Listed below are 10 crystals that contain antimony together with their mean nearest-neighbour distance and minimum direct gap, as calculated with PBE in VASP 6.6.1. Unlike the other columns, the mean atomic mass is not calculated but read off from the formula.

| crystal | structure | mean nearest-neighbour distance (Å) | minimum direct gap (eV) | mean atomic mass (u) |
|---|---|---|---|---|
| Al5In2Sb2As5 | R3m | 2.526 | 0.27 | 70.19 |
| Al4SbAs2P | Cm | 2.458 | 0.96 | 51.31 |
| Sb2AsPO10 | C2 | 1.723 | 2.13 | 36.39 |
| LiCu2SbI6 | P4/m | 2.971 | 0.28 | 101.72 |
| AlGa2SbP2 | I-4m2 | 2.454 | 0.44 | 58.36 |
| Ta3SbO10 | Amm2 | 1.890 | 3.09 | 58.90 |
| KBa4Sb3O | I4/mcm | 2.894 | 1.07 | 107.74 |
| Al5GaSb6 | Cm | 2.696 | 0.82 | 77.93 |
| BiSbO4 | Cmmm | 2.073 | 1.83 | 65.79 |
| KSbO3 | R-3 | 2.146 | 2.81 | 41.77 |

The minimum direct gap is largest for Ta3SbO10 (3.09 eV) and smallest for Al5In2Sb2As5 (0.27 eV). As a rule, crystals with a larger minimum direct gap tend to have a smaller mean nearest-neighbour distance, though the tendency is not strict. One exception is KBa4Sb3O: its minimum direct gap of 1.07 eV is larger than that of AlGa2SbP2 (0.44 eV), but its mean nearest-neighbour distance, 2.894 Å, is larger than the 2.454 Å of AlGa2SbP2. If we separate out the 5 crystals that contain oxygen, their mean minimum direct gap comes to 2.19 eV, while the rest average 0.55 eV.